This table reports the density, mean nearest-neighbour distance and formation energy of 11 crystals that contain bismuth, calculated with SevenNet-l3i5 using SevenNet. Mean atomic masses were obtained from the formulas and are not outputs of the calculations.

| crystal | structure | density (g/cm³) | mean nearest-neighbour distance (Å) | formation energy (eV/atom) | mean atomic mass (u) |
|---|---|---|---|---|---|
| LiBi | CsCl type | 7.66 | 3.1210 | -0.352 | 108.0 |
| TaSn2BiO6 | Fm-3m | 7.70 | 2.2233 | -1.517 | 72.3 |
| PbBi | P4/mmm | 10.80 | 3.5249 | 0.031 | 208.1 |
| Li2BiSbO6 | R3 | 5.88 | 2.0568 | -1.435 | 44.1 |
| NaBiTeO | P4/nmm | 6.81 | 2.7039 | -0.790 | 93.9 |
| KCuBi2O6 | R32 | 7.12 | 2.1095 | -0.833 | 61.7 |
| Bi2SiO5 | Cmc2_1 | 7.55 | 1.9190 | -1.844 | 65.8 |
| Ti3Bi4O12 | C2/m | 7.65 | 2.0034 | -2.082 | 61.7 |
| Bi2SbAs3 | Cm | 7.13 | 2.7103 | 0.044 | 127.4 |
| GaBiO3 | cubic perovskite | 9.18 | 2.1088 | -1.313 | 65.3 |
| GaInBi2 | P3m1 | 6.83 | 2.8437 | 0.037 | 150.6 |

Across the table, the mean nearest-neighbour distance ranges from 1.9190 Å for Bi2SiO5 to 3.5249 Å for PbBi. There is a general tendency for the mean nearest-neighbour distance to be larger where the formation energy is higher. Compared with LiBi, Bi2SbAs3 has a higher formation energy (0.044 eV/atom vs. -0.352 eV/atom) and still a smaller mean nearest-neighbour distance (2.7103 Å vs. 3.1210 Å), contrary to the trend.